Computed formation energy, density and volume per atom for crystals that contain oxygen

Using LDA in VASP 6.6.1, formation energy, density and volume per atom were calculated for 16 crystals that contain oxygen, and the table gives the results. The column of mean atomic mass follows from the formula alone.

```
crystal        structure  formation energy (eV/atom)  mean atomic mass (u)  density (g/cm³)  volume per atom (Å³)
Si2GeO6             C222                      −2.705                    25             2.88                14.405
ScAlGaInO6            R3                      −2.860                    35             5.67                10.329
Zn2AlGa2InO8          Pm                      −2.218                    39             6.01                10.657
NaLaZr2O6           Amm2                      −3.535                    44             5.38                13.586
InGaZnO4             R3m                      −1.998                    45             6.55                11.370
Zn5CdS3O3           P3m1                      −1.124                    49             5.16                15.639
HfV2WO8             Cmmm                      −2.889                    49             7.74                10.583
MnCdO2              P3m1                      −1.177                    50             5.96                13.881
NaInW2O8            P2/c                      −2.390                    53             7.33                11.962
La2GaInO6         P4/mmm                      −2.805                    56             7.42                12.496
Sr2LaHfO6          Fm-3m                      −3.213                    59             6.28                15.567
BaZr2PbO6             Pm                      −3.259                    62             7.23                14.309
BaSrO2              Imma                      −2.923                    64             5.75                18.540
Ti2SnPb3O9          Cmmm                      −2.354                    65             8.84                12.270
Ba6Na2TaBiO12        R-3                      −2.737                    66             6.70                16.367
HfTi2Pb3O9            Cm                      −2.760                    69             9.17                12.557
```

Looking at the density alone, the range runs from 2.88 g/cm³ for Si2GeO6 to 9.17 g/cm³ for HfTi2Pb3O9. Crystals with a higher density mostly have a higher mean atomic mass as well, though not without exceptions. HfV2WO8 runs against this: its density is higher than that of BaSrO2 (7.74 g/cm³ against 5.75 g/cm³), yet its mean atomic mass, 49 u, is lower than the 64 u of BaSrO2. In BaSrO2 the atoms are heavier than in HfV2WO8, yet BaSrO2 is less dense. The larger volume per atom accounts for this: 18.540 Å³ for BaSrO2 against 10.583 Å³ for HfV2WO8, and density is mean atomic mass over volume per atom.